**Table of volume per atom and density: crystals that contain sulfur**

This table holds calculated volume per atom and density for 14 crystals that contain sulfur. The calculations were done in UPET at the PET-OMat-S level.

```
crystal             volume per atom (Å³)  density (g/cm³)
Ge3SnTe2SeS (Pm)                    27.1             5.39
Zn4Hg2SeS5 (P3m1)                   22.9             5.46
GaAuSeS (R3m)                       19.3             8.12
Hg3Pb3Se4S2 (P4mm)                  26.6             8.36
MgCd2HgSe2S2 (Pm)                   27.4             5.09
Zn5Hg2Te6S (R3m)                    30.2             6.00
FeCu2SnS4 (I-42m)                   20.0             4.47
LaYS3 (P3m1)                        25.2             4.27
Pb4SeS3 (Pm-3m)                     27.9             7.48
ZrS (rock salt)                     17.9             5.73
Zn2CdS3 (P3m1)                      22.1             4.25
Ba4NbSbS8 (C2/m)                    28.4             4.26
Hf3As2S3 (P-62m)                    20.7             7.82
V4GeS8 (F-43m)                      17.5             3.89
```

No crystal in the table exceeds the density of Hg3Pb3Se4S2, which is 8.36 g/cm³, and none falls below that of V4GeS8, which is 3.89 g/cm³. For this set of crystals, the volume per atom and the density appear to vary independently of each other. Mean atomic mass in u, divided by volume per atom in Å³, and multiplied by 1.6605, gives the density in g/cm³. Two crystals of nearly equal volume per atom, Pb4SeS3 at 27.9 Å³ and Ba4NbSbS8 at 28.4 Å³, have a clearly different density, namely 7.48 g/cm³ and 4.26 g/cm³.